Below are the densities of states at the Fermi level of 8 crystals that contain nitrogen. The calculations used LAK as implemented in VASP. Before the calculations, each structure was relaxed using PBE. The column for mean atomic mass comes from the formula, not from the calculations.

\begin{tabular}{lrrr}
\hline
crystal & structure & mean atomic mass (u) & DOS at the Fermi level (states/eV per atom) \\
\hline
HfTi3N4 & P4/mmm & 47.3 & 0.42 \\
Zr3HfN4 & P4/mmm & 63.5 & 0.30 \\
TiWN2 & P3m1 & 64.9 & 0.54 \\
HfMo3N4 & P4/mmm & 65.3 & 0.67 \\
VWN2 & P3m1 & 65.7 & 0.33 \\
WMoN2 & P3m1 & 77.0 & 0.31 \\
Zr2Hf3N5 & C2/m & 78.8 & 0.31 \\
HfTa3N4 & P4/mmm & 97.2 & 0.39 \\
\hline
\end{tabular}

Sorting the rows by density of states at the Fermi level leaves the mean atomic mass without any recognisable pattern. HfMo3N4 has the highest density of states at the Fermi level in the table, 0.67 states/eV per atom, and Zr3HfN4 has the lowest density of states at the Fermi level, 0.30 states/eV per atom.